**Longitudinal speed of sound, elastic constant C11, volume per atom and transverse speed of sound of crystals of space group I4mm that contain molybdenum**

The following table gives calculated longitudinal speed of sound, elastic constant C11, volume per atom and transverse speed of sound for 10 crystals of space group I4mm that contain molybdenum. The calculations used PET-OMat-S and were carried out in UPET 0.3.1.

```
crystal,longitudinal speed of sound (km/s),C11 (GPa),volume per atom (Å³),transverse speed of sound (km/s)
InFeMo,4.79,204.91,15.988,2.5
AlWMo,5.24,279.55,15.702,2.7
GaFeMo,5.76,287.70,13.410,3.1
WMoN2,5.87,527.09,11.726,3.2
VAlMo,6.24,248.73,14.950,3.2
MnAlMo,6.74,321.61,13.566,3.8
Ti3CrMoN5,8.04,439.34,9.542,4.1
MoSiGe,6.93,323.82,14.447,4.3
NbWMoSi6,7.38,324.81,14.007,4.5
Ti2MoCN2,8.52,489.13,9.997,4.7
```

Of the crystals listed, WMoN2 has the highest elastic constant C11 (527.09 GPa) and InFeMo has the lowest elastic constant C11 (204.91 GPa). The table shows an inverse tendency between volume per atom and elastic constant C11. A larger volume per atom mostly comes with a lower elastic constant C11. A counterexample: WMoN2 (volume per atom 11.726 Å³, elastic constant C11 527.09 GPa) and Ti3CrMoN5 (volume per atom 9.542 Å³, elastic constant C11 439.34 GPa). The volume per atom of WMoN2 is larger, yet its elastic constant C11 is higher. A second exception is MoSiGe, which has a larger volume per atom than GaFeMo (14.447 Å³ against 13.410 Å³), yet its elastic constant C11 is higher than that of GaFeMo (323.82 GPa against 287.70 GPa).